Ionisation energy and electron affinity for a set of films that contain germanium

Using GPAW 26.7.0 with local orbitals at the PBE level, we obtained the ionisation energy and electron affinity of 9 films that contain germanium, as listed below.

| crystal | crystal structure | film | ionisation energy (eV) | electron affinity (eV) |
|---|---|---|---|---|
| Si2Ge(010) | Imm2 | 17.7 Å, H-capped | 4.433 | 3.56 |
| YAuGe(11-20) | P6_3mc | 8.9 Å | 3.802 | 3.78 |
| GeSn(110) | zinc blende | 8.8 Å, H-capped | 4.413 | 3.81 |
| Ge3Sn(11-20) | R3m | 10.6 Å, H-capped | 4.306 | 3.86 |
| Si3Ge2SnC2(11-20) | P3m1 | 9.1 Å | 4.332 | 4.28 |
| TiGe2O6(001) | C2 | 5.9 Å | 7.577 | 4.79 |
| BeGeAsP(11-20) | R3m | 9.5 Å | 4.934 | 4.80 |
| GeO2(001) | P4_32_12 | 7.3 Å | 7.768 | 5.72 |
| Ge4F(0001) | – | 13 Å, H-capped, F at the surface | 6.760 | 6.69 |

GeO2(001) shows the highest ionisation energy in the set, 7.768 eV, and YAuGe(11-20) the lowest, 3.802 eV. A higher ionisation energy is, for most entries, accompanied by a larger electron affinity. One departure from this trend involves Si2Ge(010) and Ge3Sn(11-20): although the ionisation energy of Si2Ge(010) is higher (4.433 eV versus 4.306 eV), its electron affinity, 3.56 eV, is smaller than that of Ge3Sn(11-20), 3.86 eV. Averaged over the 3 crystals that contain tin, the ionisation energy is 4.350 eV. The remaining ones average 5.879 eV.